This table collects calculated lattice parameter a and formation energy for 13 crystals of space group Pmm2 that contain phosphorus, obtained with SevenNet-l3i5 as implemented in SevenNet. The mean atomic mass is not a result of the calculations but follows directly from the formula. Not all of these crystals need to be makeable, and calculations of this kind do not settle the question. Some exist only on paper.

| crystal | mean atomic mass (u) | a (Å) | formation energy (eV/atom) |
|---|---|---|---|
| AlGaB2P4 | 30.28 | 3.4477 | 0.225 |
| InBSbP | 69.59 | 3.2571 | 0.041 |
| In3Sb2P | 103.16 | 4.5123 | -0.145 |
| In6Sb3AsP2 | 99.26 | 4.4614 | -0.164 |
| AlInSbP | 73.63 | 4.2155 | -0.258 |
| AlIn5As4P2 | 80.23 | 4.2519 | -0.290 |
| Al3BAs2P2 | 37.94 | 3.6898 | -0.352 |
| Ta2NbPS10 | 57.60 | 4.6278 | -0.411 |
| Al3InAs2P2 | 50.94 | 4.0465 | -0.477 |
| TaWMo2As2P2 | 96.06 | 3.2905 | -0.493 |
| GaAlP2 | 39.66 | 3.8900 | -0.535 |
| Mg3AsP | 35.76 | 4.2840 | -0.578 |
| TaNb3As2P2 | 83.93 | 3.4050 | -0.798 |

The mean atomic mass and the lattice parameter a show no clear relation in this table. Split by whether they contain boron, the crystals give mean values of lattice parameter a of 3.4649 Å for the 3 that do and 4.0985 Å for those that do not.